Crystals of space group P6_3/mmc: lattice parameter c, density, mean nearest-neighbour distance and density of states near the Fermi level

The table lists the lattice parameter c, density, mean nearest-neighbour distance and density of states near the Fermi level of 7 crystals of space group P6_3/mmc. All values were calculated with HSE12s in the unnamed plane-wave code.

| crystal | c (Å) | density (g/cm³) | mean nearest-neighbour distance (Å) | DOS within 0.2 eV of the Fermi level (states/eV per atom) |
|---|---|---|---|---|
| BaZnSi | 9.720 | 4.7 | 2.87 | 0.14 |
| SrZnSi | 8.962 | 4.1 | 2.78 | 0.13 |
| SrPdAs | 8.956 | 6.3 | 2.76 | 0.42 |
| SrPtAs | 9.060 | 8.4 | 2.75 | 0.56 |
| LaZnSi | 8.779 | 5.7 | 2.72 | 0.57 |
| SrIrAs | 9.358 | 8.5 | 2.71 | 0.66 |
| SrRhAs | 9.287 | 6.4 | 2.71 | 0.81 |

The mean nearest-neighbour distance generally decreases with increasing density of states near the Fermi level. This holds for most, though not necessarily all, of the crystals. An example against the trend is BaZnSi. Its density of states near the Fermi level of 0.14 states/eV per atom exceeds the 0.13 states/eV per atom of SrZnSi. Its mean nearest-neighbour distance of 2.87 Å is nonetheless larger than that of SrZnSi, which is 2.78 Å.